# Crystals of space group P3m1: Fermi velocity and basal-plane Drude plasma energy

This entry covers 11 crystals of space group P3m1. Their Fermi velocity and basal-plane Drude plasma energy were calculated with PBE, using VASP 6.6.1.

```
crystal   mean Fermi velocity (×10⁵ m/s)  basal-plane Drude plasma energy (eV)
NiAuSnBi                           7.065                                  6.41
CoCuSnBi                           4.577                                  5.16
TaVN                               4.555                                  4.80
ZrWSi                              3.823                                  4.21
NbWCN                              3.811                                  3.82
ZrWGe                              3.590                                  3.78
CoPd                               3.373                                  6.32
Ti2AlCu                            2.585                                  3.20
TaVN2                              2.530                                  2.49
HfMoC                              2.105                                  2.30
ZrWC                               2.078                                  1.49
```

A higher Fermi velocity usually goes with a higher basal-plane Drude plasma energy here. This is a tendency, not a strict rule. Compare ZrWSi with CoPd. The Fermi velocity of ZrWSi is higher, at 3.823 ×10⁵ m/s versus 3.373 ×10⁵ m/s. Its basal-plane Drude plasma energy, at 4.21 eV versus 6.32 eV, is lower all the same. ZrWC 1.49 eV, ZrWSi 4.21 eV, ZrWGe 3.78 eV: one element is replaced by the one below it in the same group. The basal-plane Drude plasma energy follows no single direction.